Maximum atomic spin moment, formation energy and band gap on the k-point mesh across crystals of four elements

I ran PBE+U calculations in VASP on 9 crystals of four elements, and the table below collects their maximum atomic spin moment, formation energy and band gap on the k-point mesh. Zero stands for any gap under 0.1 eV. Mean atomic masses come from the chemical formulas and are not part of the computed results.

```
crystal,max. spin moment of an atom (μB),mean atomic mass (u),formation energy (eV/atom),gap on the k-point mesh (eV)
Sr2Gd2Pd5P5 (Cmcm),6.9,84.1,-1.03,0.00
Gd2FeSbO7 (Imma),6.8,54.9,-2.84,2.27
BaCr4CdO8 (Imm2),2.9,41.8,-1.98,0.62
Ni3Cu2SnO8 (P6_3mc),1.6,39.3,-1.21,0.00
LiCo2SbO4 (P4/nmm),2.6,38.8,-1.58,1.63
K2Co3PdO6 (C2/m),2.6,38.1,-1.31,1.19
SrMn3NiO8 (R-3m),3.2,33.8,-2.05,1.20
Ca3MnZnO6 (R-3c),3.0,30.6,-2.69,2.40
NaVMnO5 (Pmn2_1),2.9,26.1,-2.02,0.44
```

I see a tendency for a higher formation energy to go with a smaller band gap on the k-point mesh. It is not without exceptions. I note an exception in LiCo2SbO4 and NaVMnO5. The formation energy is -1.58 eV/atom for LiCo2SbO4 and -2.02 eV/atom for NaVMnO5, and the band gap on the k-point mesh is 1.63 eV and 0.44 eV, so the band gap on the k-point mesh of LiCo2SbO4 is larger. I cannot tell from these calculations whether all the crystals listed can be made. Some of them exist only on paper.